Films that contain sodium: calculated electron affinity, mean nearest-neighbour distance and band gap

The table lists electron affinity, mean nearest-neighbour distance and band gap for 12 films that contain sodium. All values were calculated with PBEsol in VASP.

| crystal | crystal structure | film | electron affinity (eV) | mean nearest-neighbour distance (Å) | band gap (eV) |
|---|---|---|---|---|---|
| NaBiF6(001) | Fm-3m | 8.6 Å | 6.96 | 2.0455 | 3.1 |
| NaAgO2(100) | C2/m | 5.6 Å | 4.83 | 2.0859 | 0.8 |
| NaLiSb2Se4(010) | Cm | 14.3 Å | 4.51 | 2.6265 | 0.3 |
| NaSi2(001) | P4_132 | 6.4 Å | 3.94 | 2.5480 | 0.2 |
| NaSbTe2(11-20) | R-3m | 8.7 Å | 3.74 | 2.9005 | 0.9 |
| NaInS2(11-20) | R-3m | 3.8 Å | 3.22 | 2.5449 | 2.6 |
| NaNO2(100) | Imm2 | 5.3 Å | 3.12 | 1.5522 | 2.2 |
| NaZnP(100) | P4/nmm | 12.0 Å | 2.95 | 2.5850 | 0.8 |
| CsK3Na2Br6(11-20) | – | 7 Å, Na at the surface | 2.16 | 3.0256 | 3.8 |
| Na5Br2Cl3(100) | C2/m | 9.1 Å | 2.04 | 2.7549 | 4.4 |
| NaClO3(001) | P2_1/m | 12.4 Å | 1.74 | 1.6999 | 5.0 |
| K3Na2Cl5(100) | Immm | 8.3 Å | 1.60 | 2.8145 | 4.3 |

NaClO3(001) has the largest band gap in the table, at 5.0 eV. NaSi2(001) has the smallest, at 0.2 eV. As a tendency, a larger electron affinity goes with a smaller band gap. The tendency does not hold for NaBiF6(001) and NaZnP(100). NaBiF6(001) has a larger electron affinity (6.96 eV vs. 2.95 eV). Its band gap is nonetheless larger (3.1 eV vs. 0.8 eV).